Bulk modulus, Poisson's ratio, elastic constant C33 and minimum optical phonon frequency in crystals of four elements

This table holds bulk modulus, Poisson's ratio, elastic constant C33 and minimum optical phonon frequency of 9 crystals of four elements. Each value is a PBEsol result from Quantum ESPRESSO.

| crystal | structure | bulk modulus (GPa) | Poisson's ratio | C33 (GPa) | min. optical phonon at Γ (cm⁻¹) |
|---|---|---|---|---|---|
| HfTaNbC3 | I4mm | 306 | 0.213 | 687.3 | 144 |
| SrCaPCl | P4/mmm | 44 | 0.218 | 155.7 | 91 |
| YGaCu2O4 | P-3m1 | 135 | 0.380 | 368.8 | 41 |
| YScIn2N4 | R-3m | 183 | 0.276 | 327.3 | 86 |
| GaBSbAs | R3m | 83 | 0.216 | 192.3 | 70 |
| ZrSiGe4N8 | R3m | 228 | 0.286 | 421.5 | 144 |
| CaGaGeH | P3m1 | 57 | 0.195 | 71.1 | 150 |
| ZrHfTi2N4 | P4mm | 274 | 0.241 | 572.0 | 133 |
| Zn2HgTe2Se | I-4m2 | 52 | 0.329 | 68.2 | 25 |

The table shows a tendency: a higher Poisson's ratio goes mostly with a lower minimum optical phonon frequency. The tendency does not always hold. For ZrSiGe4N8, the Poisson's ratio is higher than for GaBSbAs (0.286 against 0.216), and still its minimum optical phonon frequency is higher (144 cm⁻¹ against 70 cm⁻¹). The Poisson's ratio of HfTaNbC3 (0.213) hardly differs from that of GaBSbAs (0.216). Their minimum optical phonon frequency, at 144 cm⁻¹ and 70 cm⁻¹, differs a good deal. 150 cm⁻¹ for CaGaGeH is the highest minimum optical phonon frequency listed. The lowest is 25 cm⁻¹, for Zn2HgTe2Se.